Formation energy and band gap of crystals of space group Amm2 that contain cadmium

For 10 crystals of space group Amm2 that contain cadmium I calculated the formation energy and band gap with PBEsol, using VASP 6.6.1. The results are in the table below.

```
crystal	formation energy (eV/atom)	band gap (eV)
ZnCdSi4O10	-2.29	2.73
ZnCd3S4	-0.65	1.11
ZnCd3Te4	-0.37	0.66
ZnCd3Se4	-0.57	0.52
Zn3Ga2Cd3	0.11	0.00
Al3Cd5	0.13	0.00
MgCd	-0.10	0.00
La2Mg3Cd5	-0.18	0.00
Sc3Cd2AgSn3	-0.41	0.00
CdPbTeSe	-0.33	0.00
```

Of all entries, Al3Cd5 has the highest formation energy, at 0.13 eV/atom, and ZnCdSi4O10 has the lowest, at -2.29 eV/atom. As a rule, the larger the band gap, the lower the formation energy, although the trend is not strict. One exception is ZnCd3Te4: its band gap is larger than that of ZnCd3Se4 (0.66 eV against 0.52 eV), yet its formation energy is higher (-0.37 eV/atom against -0.57 eV/atom). I find a steady rise in formation energy along ZnCd3S4 -0.65 eV/atom, ZnCd3Se4 -0.57 eV/atom, ZnCd3Te4 -0.37 eV/atom, as one element moves down its group.